**Computed minimum optical phonon frequency and lattice parameter a for a set of crystals of space group Pmm2**

The following table contains calculated minimum optical phonon frequency and lattice parameter a for 10 crystals of space group Pmm2. All calculations used LDA and were run in CP2K 2026.2.

\begin{tabular}{lrr}
\hline
crystal & min. optical phonon at Γ (cm⁻¹) & a (Å) \\
\hline
AlInSbP & 65.0 & 4.175 \\
Si7Ge & 109.5 & 3.829 \\
GeSn2C & 87.0 & 3.288 \\
Ga4SbAs2P & 51.4 & 4.017 \\
Al4AsP3 & 99.8 & 3.875 \\
CdHgTeS & 25.6 & 4.345 \\
Zn4Te3Se & 50.5 & 4.191 \\
ZnHgTeS & 30.6 & 4.118 \\
GaInBiP & 32.0 & 4.193 \\
SiGe7 & 77.0 & 3.936 \\
\hline
\end{tabular}

The minimum optical phonon frequency ranges from 25.6 cm⁻¹ for CdHgTeS to 109.5 cm⁻¹ for Si7Ge. Crystals with a higher minimum optical phonon frequency generally have a smaller lattice parameter a, although the trend is not without exceptions.

The trend does not hold for Zn4Te3Se and ZnHgTeS. The minimum optical phonon frequency is higher for Zn4Te3Se (50.5 cm⁻¹) than for ZnHgTeS (30.6 cm⁻¹), but the lattice parameter a of Zn4Te3Se, 4.191 Å, is larger than the 4.118 Å of ZnHgTeS. The mean minimum optical phonon frequency is 91.2 cm⁻¹ for the 3 crystals that contain germanium and 50.7 cm⁻¹ for those that do not.